For 11 point defects in crystals that contain tantalum, the distance to the site's neighbours, change in volume per atom and substitution energy were calculated with PET-OMAD-S, using UPET 0.3.1, and are collected in the table.

| crystal | crystal structure | defect | mean distance to neighbours (Å) | change in volume (%) | substitution energy (eV) |
|---|---|---|---|---|---|
| ScTaMo4 | F-43m | Zr-doped, cell of 24 atoms | 3.12 | 0.21 | -0.18 |
| TaPbS2 | P6_3/mmc | In-doped, cell of 32 atoms | 2.88 | -0.46 | 0.01 |
| Ta6ZnNi | Pm-3 | Mg-doped, cell of 32 atoms | 2.88 | 0.73 | 0.99 |
| Ta | bcc | Nb-doped, cell of 32 atoms | 2.83 | -0.02 | 0.00 |
| Ta6AlSiC4 | P-6m2 | As-doped, cell of 48 atoms | 2.67 | 0.28 | 0.25 |
| TaPt4MoSi6 | Pm | As-doped, cell of 24 atoms | 2.65 | 0.98 | 1.04 |
| TaSiAs | P4/nmm | Ga-doped, cell of 24 atoms | 2.58 | 0.46 | 0.50 |
| ZrTa5C6 | P-3m1 | S-doped, cell of 48 atoms | 2.44 | 1.80 | 0.90 |
| ZrTa4C5 | R-3m | Hf-doped, cell of 40 atoms | 2.29 | -0.18 | -0.09 |
| TaW7N8 | Pm | Ti-doped, cell of 32 atoms | 2.18 | -0.54 | -4.08 |
| Ta2O2F3 | C2/c | Nb-doped, cell of 28 atoms | 2.09 | 0.03 | -0.25 |

Crystals with a higher substitution energy mostly have a larger change in volume per atom as well. An exception is seen for In-doped TaPbS2 and Zr-doped ScTaMo4: In-doped TaPbS2 has the higher substitution energy of the two (0.01 eV against -0.18 eV), yet its change in volume per atom is smaller (-0.46 % against 0.21 %). At the top of the range in substitution energy stands As-doped TaPt4MoSi6 with 1.04 eV. At the bottom stands Ti-doped TaW7N8 with -4.08 eV. The defect energies refer to the pure elements as the source and sink of exchanged atoms. The defects are neutral.